# Calculated elastic constant C12, shear modulus, lattice parameter c and elastic constant C11 for crystals of space group P4/nmm

The 6 crystals of space group P4/nmm in the table come with their elastic constant C12, shear modulus, lattice parameter c and elastic constant C11. These are SevenNet-0+D3(BJ) results from SevenNet.

```json
[
  {"crystal": "CsRbS", "C12 (GPa)": 13.75, "shear modulus (GPa)": 5.4, "c (Å)": 8.816, "C11 (GPa)": 19.6},
  {"crystal": "SrZnNF", "C12 (GPa)": 37.86, "shear modulus (GPa)": 29.5, "c (Å)": 8.445, "C11 (GPa)": 126.1},
  {"crystal": "RbKS", "C12 (GPa)": 11.97, "shear modulus (GPa)": 9.9, "c (Å)": 8.357, "C11 (GPa)": 33.6},
  {"crystal": "LaZnPO", "C12 (GPa)": 65.54, "shear modulus (GPa)": 37.9, "c (Å)": 8.731, "C11 (GPa)": 142.2},
  {"crystal": "LaZnSbO", "C12 (GPa)": 61.71, "shear modulus (GPa)": 23.2, "c (Å)": 9.361, "C11 (GPa)": 116.5},
  {"crystal": "LiInO2", "C12 (GPa)": 58.83, "shear modulus (GPa)": 35.9, "c (Å)": 8.486, "C11 (GPa)": 154.3}
]
```

Where the shear modulus is higher, the elastic constant C11 is usually higher too. Compare LaZnPO (shear modulus 37.9 GPa, elastic constant C11 142.2 GPa) with LiInO2 (shear modulus 35.9 GPa, elastic constant C11 154.3 GPa). Here the crystal with the higher shear modulus has the lower elastic constant C11. Among the entries, 3 contain oxygen. Their shear modulus averages 32.3 GPa, while the other crystals average 14.9 GPa.